**Table of band gaps for crystals that contain tin**

For 9 crystals that contain tin, revPBE calculations in GPAW 26.7.0 yield the band gaps shown in the table. The structures are relaxed with PBEsol first and then used as they are. The calculations do not produce the mean atomic mass. The formula determines it.

```json
[
  {"crystal": "Ge3Sn4C (Amm2)", "mean atomic mass (u)": 88.09, "band gap (eV)": 0.00},
  {"crystal": "Ba2TiSnO6 (P4/mmm)", "mean atomic mass (u)": 53.72, "band gap (eV)": 1.93},
  {"crystal": "RbLaSn2O6 (P4/mmm)", "mean atomic mass (u)": 55.78, "band gap (eV)": 1.45},
  {"crystal": "SnO2 (P6_222)", "mean atomic mass (u)": 50.24, "band gap (eV)": 2.14},
  {"crystal": "SnGeSiC (Pmm2)", "mean atomic mass (u)": 57.86, "band gap (eV)": 0.00},
  {"crystal": "AuSn2 (fluorite)", "mean atomic mass (u)": 144.80, "band gap (eV)": 0.00},
  {"crystal": "SiSn3O8 (R-3)", "mean atomic mass (u)": 42.68, "band gap (eV)": 1.41},
  {"crystal": "BaSc2SnO6 (R32)", "mean atomic mass (u)": 44.19, "band gap (eV)": 1.33},
  {"crystal": "Cu2SnS3 (Cc)", "mean atomic mass (u)": 57.00, "band gap (eV)": 0.00}
]
```

The mean atomic mass and the band gap mostly move in opposite directions across the table. Compare Ba2TiSnO6 and SiSn3O8. The mean atomic mass of Ba2TiSnO6 is higher, 53.72 u against 42.68 u, yet its band gap of 1.93 eV is larger than the 1.41 eV of SiSn3O8. The mean band gap is 1.65 eV over the 5 crystals that contain oxygen and 0.00 eV over the others.